This page collects calculated electron affinity, minimum direct gap and ionisation energy for 6 single layers. The calculations used r2SCAN+rVV10 as implemented in VASP 6.6.1. The geometries used here were relaxed with r2SCAN in a separate step.

```
crystal   electron affinity (eV)  minimum direct gap (eV)  ionisation energy (eV)
PbI2                        3.79                    3.255                    6.70
PbBr2                       4.13                    3.596                    7.28
ScCl3                       4.18                    4.385                    8.56
CdMoTeO6                    4.76                    3.666                    8.34
CdMoSeO6                    5.13                    3.814                    8.87
CdMoSO6                     5.83                    3.319                    9.13
```

The electron affinity mostly follows the ionisation energy. A crystal whose ionisation energy is higher usually also has a larger electron affinity. The tendency does not hold for ScCl3 and CdMoTeO6. With an ionisation energy of 8.56 eV against 8.34 eV, ScCl3 still has an electron affinity of 4.18 eV, which is smaller than the 4.76 eV of CdMoTeO6. The electron affinity is largest for CdMoSO6 and smallest for PbI2, with values of 5.83 eV and 3.79 eV. Averaged over the 3 crystals that contain cadmium, the electron affinity is 5.24 eV. For the rest it is 4.03 eV.